Calculated degree of spin polarisation near the Fermi level, density of states near the Fermi level and maximum atomic spin moment of crystals of space group P4/mmm that contain oxygen

For 11 crystals of space group P4/mmm that contain oxygen, the degree of spin polarisation near the Fermi level, density of states near the Fermi level and maximum atomic spin moment were calculated with LAK in VASP 6.6.1. The values are given below. Prior to these calculations, all structures had been relaxed with PBEsol. The mean atomic mass requires no calculation beyond the formula.

```
crystal	mean atomic mass (u)	degree of spin polarisation (%)	DOS within 0.2 eV of the Fermi level (states/eV per atom)	max. spin moment of an atom (μB)
TiNbO4	34	100.0	0.55	0.6
Sr2NbRuO6	47	98.6	0.13	0.8
Li2HfVO4	38	68.3	0.20	2.2
Sr2CoCuO6	39	46.1	0.42	2.4
Sr2MnCoO6	39	57.6	0.37	2.8
Nd2NiSnO6	56	100.0	0.46	2.9
Sr2FeCoO6	39	39.2	0.28	3.3
SrFeO2	44	63.2	0.27	3.4
Ba2NbFeO6	52	32.0	0.09	4.1
NbFePb2O6	66	23.9	0.06	4.2
TaFePb2O6	75	32.9	0.05	4.2
```

A tendency is seen for the maximum atomic spin moment to be smaller in crystals whose degree of spin polarisation near the Fermi level is higher. Against the tendency, the maximum atomic spin moment of Nd2NiSnO6 is larger than that of Li2HfVO4 (2.9 μB against 2.2 μB), although Nd2NiSnO6 has the higher degree of spin polarisation near the Fermi level (100.0 % against 68.3 %). SrFeO2 and Sr2CoCuO6 likewise depart from the tendency. The degree of spin polarisation near the Fermi level of SrFeO2 is higher (63.2 % against 46.1 %), but its maximum atomic spin moment, at 3.4 μB, is larger than the 2.4 μB of Sr2CoCuO6. For Sr2NbRuO6 and Nd2NiSnO6, the degrees of spin polarisation near the Fermi level nearly coincide at 98.6 % and 100.0 %, whereas the maximum atomic spin moment is 0.8 μB for Sr2NbRuO6 and 2.9 μB for Nd2NiSnO6. Mean degree of spin polarisation near the Fermi level: 38.2 % for the 5 crystals that contain iron, 78.4 % for all others.

It is not shown by these calculations that all of the crystals can be made. Some exist only on paper.